For 9 crystals of space group R-3m that contain magnesium, the table gives the lattice parameter a and band gap as calculated with vdW-DF-cx in SIESTA 5.4.2. Mean atomic masses are obtained from the formulas, independently of any calculation.

```
crystal     a (Å)  mean atomic mass (u)  band gap (eV)
Mg3Zn2O5     3.03                 28.37            2.8
MgZnO2       3.03                 30.42            2.6
LiMg         3.12                 15.62            0.0
MgCN2        3.28                 16.08            3.5
MgZnSe2      3.84                 61.91            0.6
MgCdSe2      3.96                 73.66            0.7
MgHgSe2      3.99                 95.71            0.0
MgIn2Se4     4.10                 81.40            0.3
CaLi4MgSn2   4.81                 41.20            0.0
```

A higher mean atomic mass generally goes with a larger lattice parameter a. Compare MgZnO2 with MgCN2: the mean atomic mass is 30.42 u and 16.08 u, so MgZnO2 has the higher mean atomic mass. The lattice parameter a of MgZnO2 (3.03 Å) is nevertheless smaller than that of MgCN2 (3.28 Å). Averaged over the 3 crystals that contain zinc, the lattice parameter a is 3.30 Å. Averaged over the others, it is 3.88 Å. Series with one element going down a group: MgZnSe2 3.84 Å, MgCdSe2 3.96 Å, MgHgSe2 3.99 Å. The lattice parameter a rises throughout.